Here we have 11 crystals of three elements, and the table gives their volume per atom and band gap as we calculate them with r2SCAN in VASP.

\begin{tabular}{lrr}
\hline
crystal & volume per atom (Å³) & band gap (eV) \\
\hline
SiGeO4 (I4\_1md) & 8.563 & 3.9 \\
Mn3MoO6 (R-3) & 11.561 & 0.3 \\
ZrMnO3 (R3c) & 12.136 & 2.9 \\
YScN2 (P4/mmm) & 13.170 & 0.4 \\
MoPbO4 (I4\_1md) & 14.421 & 1.3 \\
In2Au2C3 (R3m) & 16.842 & 0.0 \\
SrHBr (P4/nmm) & 21.830 & 4.3 \\
Hg5SeS4 (I-4m2) & 26.850 & 0.0 \\
ThSiTe (I4/mmm) & 26.917 & 0.0 \\
Cs2Pb3Bi (R-3m) & 38.933 & 0.0 \\
Cs3ZnBr5 (I4/mcm) & 39.593 & 4.4 \\
\hline
\end{tabular}

Cs3ZnBr5 has the largest volume per atom in the table, 39.593 Å³, and SiGeO4 has the smallest, 8.563 Å³. In this table, band gap and volume per atom don't track each other in any clear way. Averaging the volume per atom over the 4 crystals that contain oxygen gives 11.670 Å³. Over the remaining crystals it gives 26.305 Å³.